**Crystals of space group I-4m2: computed degree of spin polarisation near the Fermi level, maximum atomic spin moment and density of states near the Fermi level**

The table lists degree of spin polarisation near the Fermi level, maximum atomic spin moment and density of states near the Fermi level for 7 crystals of space group I-4m2, calculated at the PBE level with SIESTA.

```
crystal     degree of spin polarisation (%)  max. spin moment of an atom (μB)  DOS within 0.2 eV of the Fermi level (states/eV per atom)
Ba2MnReSb4                             1.39                             3.505                                                      0.553
LaGa2FePt                             23.13                             2.756                                                      0.939
FeCoB2                                49.44                             1.671                                                      0.467
LuMnCoSi2                             55.12                             2.036                                                      0.960
CaFeCoBi2                             60.17                             2.862                                                      0.869
TiAg2PbO4                             61.25                             0.155                                                      0.232
HfVO4                                 99.56                             1.040                                                      0.569
```

Crystals with a higher degree of spin polarisation near the Fermi level mostly have a smaller maximum atomic spin moment, though not without exception. CaFeCoBi2 and FeCoB2 go against this tendency: CaFeCoBi2 has the higher degree of spin polarisation near the Fermi level (60.17 % against 49.44 %), yet its maximum atomic spin moment is larger (2.862 μB against 1.671 μB). With degrees of spin polarisation near the Fermi level of 60.17 % and 61.25 %, CaFeCoBi2 and TiAg2PbO4 are almost alike in degree of spin polarisation near the Fermi level, yet their maximum atomic spin moments differ clearly: 2.862 μB against 0.155 μB. Among these crystals, the highest degree of spin polarisation near the Fermi level belongs to HfVO4 and the lowest degree of spin polarisation near the Fermi level to Ba2MnReSb4. Not every crystal listed here has necessarily been made. Some are known only from calculations, which cannot show whether synthesis is possible.